The following table gives the calculated volume per atom and minimum direct gap for each of 13 crystals of space group Imma. All values were obtained with LDA in CP2K 2026.2.

| crystal | volume per atom (Å³) | minimum direct gap (eV) |
|---|---|---|
| Cd2SnO4 | 13.677 | 0.24 |
| ZnCdSnO4 | 12.458 | 0.47 |
| GaInCdO4 | 12.415 | 1.12 |
| TiHgO3 | 11.010 | 1.39 |
| InGaZnO4 | 11.326 | 1.65 |
| TiZnO3 | 9.809 | 1.89 |
| MgTiO3 | 9.890 | 1.94 |
| CdTiO3 | 10.740 | 1.97 |
| Mg2SnO4 | 11.365 | 2.68 |
| MgScGaO4 | 10.964 | 3.35 |
| ZnAlGaO4 | 9.693 | 3.36 |
| MgAlGaO4 | 9.803 | 3.91 |
| YAlO3 | 9.749 | 4.33 |

A general tendency may be observed here: the larger the minimum direct gap, the smaller, as a rule, the volume per atom. The tendency does not hold in every case. Compare Mg2SnO4 and TiZnO3: the former has the larger minimum direct gap (2.68 eV against 1.89 eV), but its volume per atom is larger (11.365 Å³ against 9.809 Å³). Among these crystals, YAlO3 has the largest minimum direct gap and Cd2SnO4 the smallest. Grouping the table, we obtain a mean minimum direct gap of 3.87 eV for the 3 crystals that contain aluminium and of 1.67 eV for all others.